Listed here are 10 crystals of two elements together with their Fermi velocity and density of states near the Fermi level, which were computed with LDA using FLEUR. Each structure entered these calculations after a prior relaxation with PBEsol. The mean atomic mass is fixed by the formula of each crystal and is therefore not a calculated quantity.

```json
[
  {"crystal": "PrAs (rock salt)", "mean atomic mass (u)": 108, "mean Fermi velocity (×10⁵ m/s)": 0.348, "DOS within 0.2 eV of the Fermi level (states/eV per atom)": 6.3},
  {"crystal": "AgRu3 (Cmmm)", "mean atomic mass (u)": 103, "mean Fermi velocity (×10⁵ m/s)": 3.563, "DOS within 0.2 eV of the Fermi level (states/eV per atom)": 1.3},
  {"crystal": "PtRh (P4/mmm)", "mean atomic mass (u)": 149, "mean Fermi velocity (×10⁵ m/s)": 3.983, "DOS within 0.2 eV of the Fermi level (states/eV per atom)": 1.7},
  {"crystal": "SrMg (CsCl type)", "mean atomic mass (u)": 56, "mean Fermi velocity (×10⁵ m/s)": 4.589, "DOS within 0.2 eV of the Fermi level (states/eV per atom)": 0.9},
  {"crystal": "NiW3 (Cu3Au type)", "mean atomic mass (u)": 153, "mean Fermi velocity (×10⁵ m/s)": 5.549, "DOS within 0.2 eV of the Fermi level (states/eV per atom)": 0.8},
  {"crystal": "NbIr (P4/mmm)", "mean atomic mass (u)": 143, "mean Fermi velocity (×10⁵ m/s)": 6.286, "DOS within 0.2 eV of the Fermi level (states/eV per atom)": 0.8},
  {"crystal": "Cu2Pt (Immm)", "mean atomic mass (u)": 107, "mean Fermi velocity (×10⁵ m/s)": 6.386, "DOS within 0.2 eV of the Fermi level (states/eV per atom)": 0.4},
  {"crystal": "ScS (rock salt)", "mean atomic mass (u)": 39, "mean Fermi velocity (×10⁵ m/s)": 7.459, "DOS within 0.2 eV of the Fermi level (states/eV per atom)": 0.5},
  {"crystal": "HgTe (rock salt)", "mean atomic mass (u)": 164, "mean Fermi velocity (×10⁵ m/s)": 8.797, "DOS within 0.2 eV of the Fermi level (states/eV per atom)": 0.6},
  {"crystal": "HfN (rock salt)", "mean atomic mass (u)": 96, "mean Fermi velocity (×10⁵ m/s)": 10.991, "DOS within 0.2 eV of the Fermi level (states/eV per atom)": 0.3}
]
```

- The Fermi velocity is highest for HfN, at 10.991 ×10⁵ m/s, and lowest for PrAs, at 0.348 ×10⁵ m/s.
- In general, a higher Fermi velocity goes along with a lower density of states near the Fermi level in this set.
- The tendency does not hold for every pair. HgTe has the higher Fermi velocity (8.797 ×10⁵ m/s against 6.386 ×10⁵ m/s for Cu2Pt), yet its density of states near the Fermi level of 0.6 states/eV per atom is higher than that of Cu2Pt, at 0.4 states/eV per atom.